## Crystals of space group R3m: calculated density and Debye temperature

We calculated the density and Debye temperature for 9 crystals of space group R3m and collected the results in the table below. The method was PBE+D3(BJ), and the program was VASP.

| crystal | density (g/cm³) | elastic Debye temperature (K) |
|---|---|---|
| As2Te2Se | 6.4 | 248 |
| Mg2AsI | 3.4 | 182 |
| Al2PN | 2.8 | 615 |
| Mg2AsBr | 3.0 | 204 |
| GaBP2 | 3.8 | 610 |
| AsPTe2Se | 6.0 | 257 |
| BiPTe2S | 6.7 | 215 |
| ZnSiN2 | 4.8 | 665 |
| Mg2PBr | 2.5 | 239 |

- Looking down the Debye temperature column, we found the largest value for ZnSiN2 (665 K) and the smallest for Mg2AsI (182 K).
- We also compared the Debye temperature with the density, but in this table the two showed no clear relation.
- It was also useful to average by group. For the 4 crystals that contain arsenic, the mean Debye temperature came to 223 K, compared with 469 K for the remaining crystals.